**Calculated band gap and mean nearest-neighbour distance of sheets that contain tin**

For 19 sheets that contain tin, the band gap and mean nearest-neighbour distance below were calculated with PBE+D3(BJ) in VASP 6.6.1.

| crystal | form | band gap (eV) | mean nearest-neighbour distance (Å) |
|---|---|---|---|
| TaSnSe4 | 2 layers | 0.00 | 2.608 |
| Zn2Sn2Te3Se3 | single layer | 0.00 | 2.597 |
| Sn3TeSe3S2 | 2 layers | 0.00 | 2.676 |
| TiSnSeS3 | single layer | 0.00 | 2.490 |
| GeSnSb4Te8 | 2 layers | 0.00 | 2.975 |
| NbSnS4 | single layer | 0.00 | 2.498 |
| HfSnSe2S2 | 4 layers | 0.00 | 2.600 |
| MgSnI2O2 | single layer | 0.00 | 2.369 |
| TiSn2Se6 | single layer | 0.00 | 2.623 |
| GeSnBi4Se8 | single layer | 0.00 | 2.828 |
| HfSnTe2S2 | 2 layers | 0.00 | 2.657 |
| ZrSn2Se6 | single layer | 0.27 | 2.708 |
| ZrPtSn2Se8 | single layer | 0.28 | 2.610 |
| GeSn3Se7S | 2 layers | 0.35 | 2.630 |
| GeSn2Se4S2 | single layer | 0.38 | 2.582 |
| SnPbI6 | single layer | 0.79 | 2.946 |
| Hf2SnS6 | 2 layers | 1.03 | 2.524 |
| SnS2 | turned 180°, S over S | 1.46 | 2.582 |
| Ge3SnC4 | single layer | 1.93 | 1.905 |

The mean nearest-neighbour distance ranges from 1.905 Å for Ge3SnC4 to 2.975 Å for GeSnSb4Te8. Sorting by band gap does not sort the crystals by mean nearest-neighbour distance in any clear way.